Below are 7 crystals of space group P-1 with their Poisson's ratio and density. All values were calculated in MACE at the MACE-MPA-0 level.

| crystal | Poisson's ratio | density (g/cm³) |
|---|---|---|
| Li4GeO4 | 0.25 | 2.94 |
| ZrSi2GeO8 | 0.25 | 5.03 |
| CaMg5W2O12 | 0.28 | 5.26 |
| Si2GeSnO8 | 0.24 | 5.47 |
| HfSi2SnO8 | 0.26 | 6.59 |
| Al2AgAu | 0.34 | 8.61 |
| ZrTa8Nb | 0.43 | 14.48 |

The Poisson's ratio broadly follows the density: a higher density usually comes with a higher Poisson's ratio. The trend fails for Si2GeSnO8 and Li4GeO4. Although the density of Si2GeSnO8 is higher (5.47 g/cm³, against 2.94 g/cm³), its Poisson's ratio is lower, at 0.24 against 0.25. Range of density: from 2.94 g/cm³ for Li4GeO4 up to 14.48 g/cm³ for ZrTa8Nb. Taking only the 3 crystals that contain germanium gives a mean density of 4.48 g/cm³. All other entries give 8.73 g/cm³.